# Elastic constant C13 and elastic constant C12 for a set of crystals of space group P-3m1 that contain antimony

This table contains calculated values of elastic constant C13 and elastic constant C12 for 8 crystals of space group P-3m1 that contain antimony. All calculations were done in UPET 0.3.1 using PET-OMAD-S.

| crystal | C13 (GPa) | C12 (GPa) |
|---|---|---|
| CuAuSb2 | 69.5 | 77.1 |
| SrMg2Sb2 | 21.6 | 25.3 |
| CaBe2Sb2 | 34.2 | 32.0 |
| Ba2TiSbS6 | 14.6 | 26.9 |
| CuPtSb2 | 72.9 | 77.5 |
| NiCuSb2 | 68.8 | 70.9 |
| Mg3Sb2 | 24.4 | 40.7 |
| CaSn2Sb2 | 26.2 | 55.6 |

Crystals with a higher elastic constant C13 mostly also have a higher elastic constant C12. SrMg2Sb2 has a higher elastic constant C13 than Ba2TiSbS6 (21.6 GPa against 14.6 GPa), but its elastic constant C12 is lower (25.3 GPa against 26.9 GPa). The mean elastic constant C12 is 75.2 GPa for the 3 crystals that contain copper and 36.1 GPa for all other crystals in the table.